# Films with (001) faces: computed density of states near the Fermi level and work function

Listed are 14 films with (001) faces with their density of states near the Fermi level and work function, all calculated with r2SCAN as implemented in GPAW. The crystal structures were relaxed beforehand with PBE.

```
crystal         crystal structure                     film  DOS within 0.2 eV of the Fermi level (states/eV per atom)  work function (eV)
Ta2W7(001)                      –  14 Å, Ta at the surface                                                      0.814                4.15
ScAg2(001)                      –  14 Å, Ag at the surface                                                      0.688                4.43
W3Si4As2(001)                   –  12 Å, As at the surface                                                      0.632                5.05
Te(001)                     Pm-3m                   12.8 Å                                                      0.523                4.87
WSiGe(001)                      –   8 Å, Ge at the surface                                                      0.523                4.63
S(001)                       Cmmm                   15.5 Å                                                      0.496                6.07
Nb3Mo2C5(001)                   –  11 Å, Mo at the surface                                                      0.482                4.26
Ge3Sn4(001)                  C2/m                   18.5 Å                                                      0.455                4.27
Mo3Si2Ge4(001)                  –  12 Å, Si at the surface                                                      0.414                4.52
In(001)                    I4/mmm                   13.9 Å                                                      0.412                4.11
PdSe2(001)                   Pa-3                    9.4 Å                                                      0.390                4.99
Co2MoB4(001)                 Immm                   12.4 Å                                                      0.362                5.04
Au(001)                       fcc                    6.2 Å                                                      0.353                5.15
TiC(001)                        –   9 Å, Ti at the surface                                                      0.153                4.49
```

In this set, work functions and densities of states near the Fermi level vary without any clear connection. Among these crystals, the largest work function belongs to S(001) and the smallest work function to In(001). W3Si4As2(001) and Co2MoB4(001) nearly match in work function, at 5.05 eV and 5.04 eV, while their densities of states near the Fermi level of 0.632 states/eV per atom and 0.362 states/eV per atom are well apart.